## Results for crystals that contain oxygen: band gap and mean nearest-neighbour distance

For each of 9 crystals that contain oxygen, the workflow calculated the band gap and mean nearest-neighbour distance with r2SCAN, using VASP 6.6.1. The results are collected in the following table. These calculations leave open whether all the crystals can be made, since some of them have so far existed only on paper.

```
crystal            structure  band gap (eV)  mean nearest-neighbour distance (Å)
CdSiO3                   R-3           3.03                               1.8676
InCu3O2                 Pmma           0.00                               1.9364
MgZnGe2O4                 Cm           1.40                               1.9401
Li3NbO4                I-43m           4.46                               1.9736
CeGaO3      cubic perovskite           0.82                               2.0927
Mg3SnO4                 Cmmm           0.52                               2.1622
Sr2HfSnO6             P4/mbm           3.68                               2.1675
Ba3Zr2TiO9            P4/mmm           2.20                               2.2100
LiTlO2              I4_1/amd           0.64                               2.2572
```

Looking at the mean nearest-neighbour distance column, LiTlO2 stands at the top with 2.2572 Å, whereas CdSiO3, at 1.8676 Å, has the smallest mean nearest-neighbour distance of the table. No clear connection between the mean nearest-neighbour distance and the band gap can be seen in these results.